# Density of states near the Fermi level and maximum atomic spin moment of point defects in crystals that contain nitrogen

With VASP, the density of states near the Fermi level and maximum atomic spin moment were computed at the r2SCAN level for 6 point defects in crystals that contain nitrogen, which are collected in the following table.

| crystal | crystal structure | defect | DOS within 0.4 eV of the Fermi level (states/eV per atom) | max. spin moment of an atom (μB) |
|---|---|---|---|---|
| TiTa3W2N6 | P3m1 | 16.7% P | 0.3 | 0.482 |
| InN | rock salt | 25% V | 0.3 | 1.989 |
| Sr3MnN3 | P6_3/m | S-doped, cell of 28 atoms | 0.3 | 2.119 |
| Ti3CrN4 | Pm-3m | 6.25% Cl | 0.4 | 2.807 |
| MoN | WC type | Cr-doped, cell of 36 atoms | 0.5 | 2.954 |
| Fe3N | P6_322 | S-doped, cell of 24 atoms | 0.5 | 2.957 |

Crystals with a higher density of states near the Fermi level tend to have a larger maximum atomic spin moment as well.